Computed effective hole mass and effective electron mass of selected crystals that contain titanium

Each row of the table is one of 14 crystals that contain titanium. The columns give the effective hole mass and effective electron mass. All entries were obtained with PBE in VASP.

| crystal | structure | hole mass (mₑ) | electron mass (mₑ) |
|---|---|---|---|
| ZrHfTi2O8 | I-4 | 1.8 | 3.810 |
| MgTi2CdO6 | R3 | 1.5 | 2.748 |
| K2TiAs2 | Ibam | 0.4 | 1.794 |
| Ba2SrTi3O9 | P3m1 | 1.4 | 1.307 |
| Ti5SiN8 | I-4 | 1.6 | 1.297 |
| Ca2TiSnO6 | Amm2 | 1.5 | 1.125 |
| HfTiO4 | Pmn2_1 | 2.1 | 1.091 |
| TiTaGaO6 | P4_2nm | 1.9 | 1.035 |
| ZrTiO4 | R-3m | 0.6 | 1.009 |
| Ti2SiN4 | I-42d | 1.3 | 0.953 |
| Cs2TiGe3O9 | P6_3/m | 3.6 | 0.902 |
| BaSrHfTiO6 | Cm | 1.4 | 0.671 |
| Ti2SnPb3O9 | P4mm | 0.7 | 0.527 |
| ZrTiGe2O6 | P4mm | 0.7 | 0.452 |

No crystal in the table exceeds the effective electron mass of ZrHfTi2O8, which is 3.810 mₑ. None falls below that of ZrTiGe2O6, which is 0.452 mₑ. Sorting the crystals by effective electron mass does not put them in any clear order of effective hole mass.